Table of volume per atom and density for crystals of space group I4/mmm

We calculated the volume per atom and density of 8 crystals of space group I4/mmm with PBE, using VASP. The table collects the results. Mean atomic mass is given for reference. It is determined by the formula, not computed.

\begin{tabular}{lrrr}
\hline
crystal & volume per atom (Å³) & mean atomic mass (u) & density (g/cm³) \\
\hline
Ca5GeN2 & 22.44 & 37.63 & 2.8 \\
CoSi2 & 12.03 & 38.37 & 5.3 \\
CdW2 & 17.84 & 160.03 & 14.9 \\
ZrHf2C3 & 12.69 & 80.71 & 10.6 \\
NaEuC4 & 25.39 & 37.17 & 2.4 \\
Co2HgSe2 & 22.87 & 95.28 & 6.9 \\
SrCo2 & 22.69 & 68.50 & 5.0 \\
Mg2ZnTe3 & 25.91 & 82.80 & 5.3 \\
\hline
\end{tabular}

- The density ranges from 2.4 g/cm³ for NaEuC4 up to 14.9 g/cm³ for CdW2.
- Crystals with a higher density mostly have a higher mean atomic mass too.
- Compare CoSi2 and SrCo2. The density of CoSi2 is higher, 5.3 g/cm³ against 5.0 g/cm³, but its mean atomic mass is lower: 38.37 u against 68.50 u.
- SrCo2 is less dense than CoSi2 despite its heavier atoms. The whole effect comes from the volume per atom, 22.69 Å³ for SrCo2 and 12.03 Å³ for CoSi2, because density is mean atomic mass over that volume.